Computed gap between filled and empty levels and maximum atomic spin moment of point defects in crystals that contain oxygen

Calculations with PBE+D3(BJ) in CP2K supplied the gap between filled and empty levels and maximum atomic spin moment shown for the 10 point defects in crystals that contain oxygen in this table.

| crystal | crystal structure | defect | gap between filled and empty levels (eV) | max. spin moment of an atom (μB) |
|---|---|---|---|---|
| In2CdO4 | spinel | Cd vacancy, cell of 27 atoms | 0.09 | 0.522 |
| NaNO3 | R-3c | 25% Ge | 0.00 | 0.368 |
| SiO2 | rutile | 12.5% N, +1% biaxial strain in the (001) plane | 0.21 | 0.917 |
| Na2CaOF2 | P4/mmm | Ag-doped, +1% biaxial strain in the (001) plane, cell of 24 atoms | 0.09 | 0.476 |
| Sb2O5 | Cmcm | N-doped, cell of 42 atoms | 0.42 | 0.871 |
| In2Si2O7 | C2/m | 14.3% N | 0.72 | 0.855 |
| CaLi2GeSO3 | Cm | Sb-doped, cell of 32 atoms | 0.35 | 0.356 |
| MgZn2O3 | P-3m1 | Zn vacancy, +3% biaxial strain in the (0001) plane, cell of 23 atoms | 0.00 | 0.308 |
| K3BiO3 | P2_13 | Cd-doped, cell of 28 atoms | 0.00 | 0.279 |
| SbOF | Pnma | F vacancy, cell of 23 atoms | 0.75 | 0.862 |

There is a broad tendency for the maximum atomic spin moment to follow the gap between filled and empty levels, so that a larger gap between filled and empty levels mostly comes with a larger maximum atomic spin moment. Not every pair follows it, however. For In2Si2O7 with 14.3% N the gap between filled and empty levels is 0.72 eV and for SiO2 with 12.5% N it is 0.21 eV, so In2Si2O7 with 14.3% N has the larger gap between filled and empty levels, but its maximum atomic spin moment of 0.855 μB is smaller than the 0.917 μB found for SiO2 with 12.5% N.